The table below lists the work function and surface energy of 10 films with (100) faces, calculated with rev-vdW-DF2 in CP2K 2026.2.

```
crystal         crystal structure    film  work function (eV)  surface energy (J/m²)
PdSn(100)                    Pnma  12.3 Å                4.43                   1.27
NbP2(100)                    C2/m  15.4 Å                4.00                   2.47
Nb2Mo3(100)                  C2/m  13.0 Å                3.83                   3.20
ZrHfO4(100)                  Cmmm   3.5 Å                6.14                   2.25
PdPtSi2(100)               Pmn2_1   3.5 Å                5.02                   1.36
Hf2Ta3(100)                  C2/m   6.9 Å                3.48                   2.12
PtIrSi2(100)               Pmn2_1   5.3 Å                5.08                   2.19
AlGa2As2N(100)              I-4m2   5.7 Å                4.84                   0.83
WP2(100)                     C2/m   3.7 Å                4.97                   1.80
YSc2In2N5(100)               C2/m   9.5 Å                5.31                   2.26
```

Looking at the surface energy, AlGa2As2N(100) is at the low end of the table with 0.83 J/m² and Nb2Mo3(100) at the high end with 3.20 J/m². Sorting the crystals by work function does not bring any clear order into the surface energy.